# Computed lattice parameter c, Fermi velocity and density for crystals of space group R3m that contain antimony

The table lists the calculated lattice parameter c, Fermi velocity and density of 11 crystals of space group R3m that contain antimony, obtained with LDA in CP2K.

```
crystal,c (Å),mean Fermi velocity (×10⁵ m/s),density (g/cm³)
BSbN2,17.58,5.2,6.3
YSbTeSe,19.40,4.6,6.2
VGe2Sb,19.92,2.5,7.0
In2SbN,21.35,5.2,6.6
Hg2SbBr,21.39,4.1,7.4
CdSiSb2,21.51,4.5,5.3
HgGeSb2,21.57,5.0,6.9
MgSnSb2,22.04,3.8,4.8
CdSnSb2,22.10,4.8,5.9
Mn2SbBr,22.11,2.7,6.1
InBSbAs,26.20,8.7,6.6
```

The Fermi velocity and the density show no clear relation in this table. The Fermi velocity is highest for InBSbAs (8.7 ×10⁵ m/s) and lowest for VGe2Sb (2.5 ×10⁵ m/s).